# Elastic constant C12, shear modulus, Poisson's ratio and elastic constant C11 of crystals that contain lithium

Using r2SCAN+D3(BJ) as implemented in GPAW, we obtain the elastic constant C12, shear modulus, Poisson's ratio and elastic constant C11 of 11 crystals that contain lithium, shown in the table.

```
crystal     structure  C12 (GPa)  shear modulus (GPa)  Poisson's ratio  C11 (GPa)
LiMg2Ag       Heusler      41.20                   31            0.250         72
LiMg2Hg       Heusler      40.35                   35            0.223         73
LiZnP    half-Heusler      37.52                   60            0.177        144
LiInS2          I-42d      33.56                   18            0.319         53
Li3Ag           Fm-3m      27.55                    8            0.369         30
Li3Bi           Fm-3m      24.86                   26            0.177         45
Li3Pb           Fm-3m      23.79                   20            0.219         40
Li3In           Fm-3m      22.64                   17            0.245         36
Li2S     antifluorite      20.84                   36            0.175         89
Li2Se    antifluorite      19.32                   29            0.186         72
Li2Te    antifluorite      17.30                   20            0.210         51
```

Of all crystals listed, Li3Ag shows the highest Poisson's ratio, at 0.369, while Li2S shows the lowest, at 0.175. The data show a broad trend in which the shear modulus is lower where the Poisson's ratio is higher. LiMg2Ag departs from this trend: its Poisson's ratio is higher than that of Li2Te (0.250 against 0.210), yet its shear modulus is higher (31 GPa against 20 GPa).